The lattice parameter a and density shown here were obtained from PBEsol calculations in VASP for 12 crystals with the fcc structure.

```json
[
  {"crystal": "B", "a (Å)": 2.86, "density (g/cm³)": 3.1},
  {"crystal": "C", "a (Å)": 3.04, "density (g/cm³)": 2.9},
  {"crystal": "F", "a (Å)": 3.32, "density (g/cm³)": 3.5},
  {"crystal": "Fe", "a (Å)": 3.40, "density (g/cm³)": 9.4},
  {"crystal": "Rh", "a (Å)": 3.78, "density (g/cm³)": 12.7},
  {"crystal": "Si", "a (Å)": 3.83, "density (g/cm³)": 3.3},
  {"crystal": "Ta", "a (Å)": 4.18, "density (g/cm³)": 16.5},
  {"crystal": "Se", "a (Å)": 4.26, "density (g/cm³)": 6.8},
  {"crystal": "Te", "a (Å)": 4.75, "density (g/cm³)": 7.9},
  {"crystal": "Bi", "a (Å)": 4.94, "density (g/cm³)": 11.5},
  {"crystal": "Yb", "a (Å)": 5.05, "density (g/cm³)": 8.9},
  {"crystal": "Cs", "a (Å)": 7.57, "density (g/cm³)": 2.0}
]
```

Within this set of crystals, density and lattice parameter a showed no clear connection. At the top end, the density of Ta was 16.5 g/cm³. At the bottom end was Cs, with a density of 2.0 g/cm³.